### Computed degree of spin polarisation near the Fermi level and density of states near the Fermi level across crystals that contain iron

This table collects 17 crystals that contain iron. Their degree of spin polarisation near the Fermi level and density of states near the Fermi level were calculated with VASP 6.6.1 at the PBEsol level. We started from structures that had been relaxed with PBE. Keep in mind that the mean atomic mass comes from the chemical formula, not from the calculations.

```
crystal      structure  degree of spin polarisation (%)  mean atomic mass (u)  DOS within 0.2 eV of the Fermi level (states/eV per atom)
FeSb2             Pnnm                             66.0                  99.8                                                        0.9
Cr3FeC4           Pmmm                              1.3                  32.5                                                        0.8
MnFeCo5Pt         Pmmm                             40.9                  75.1                                                        1.2
K2FeCuF6        P4/mmm                             67.1                  31.2                                                        0.4
MnFe4Co2          Fmm2                              7.7                  56.6                                                        1.0
MnFe4Co3          Cmmm                              5.6                  56.9                                                        0.6
La2TiFeO6       P4/mmm                             38.9                  47.8                                                        0.3
Fe4Co3Pt          Cmmm                             70.1                  74.4                                                        1.0
K2FeCuBr6       P4/mmm                             51.6                  67.7                                                        0.6
MnFe6Co         P4/mmm                             28.2                  56.1                                                        0.9
FeB               Pnma                             72.8                  33.3                                                        0.8
FeNiW6            Pm-3                              7.2                 152.2                                                        0.9
Fe3CoNi2          Pmmm                             59.6                  57.3                                                        0.9
Li2FeIrO4         R-3m                             19.0                  40.7                                                        0.7
Fe2Co2Ni3Pt       P4mm                             52.4                  75.1                                                        0.7
K2FeCuCl6       P4/mmm                             52.3                  41.0                                                        0.5
TiFeAs           P-62m                             24.9                  59.5                                                        0.6
```

The degree of spin polarisation near the Fermi level does not follow the mean atomic mass in any obvious pattern within this set. Along K2FeCuF6 67.1 %, K2FeCuCl6 52.3 %, K2FeCuBr6 51.6 %, where one element descends its group, the degree of spin polarisation near the Fermi level drops steadily from one member to the next.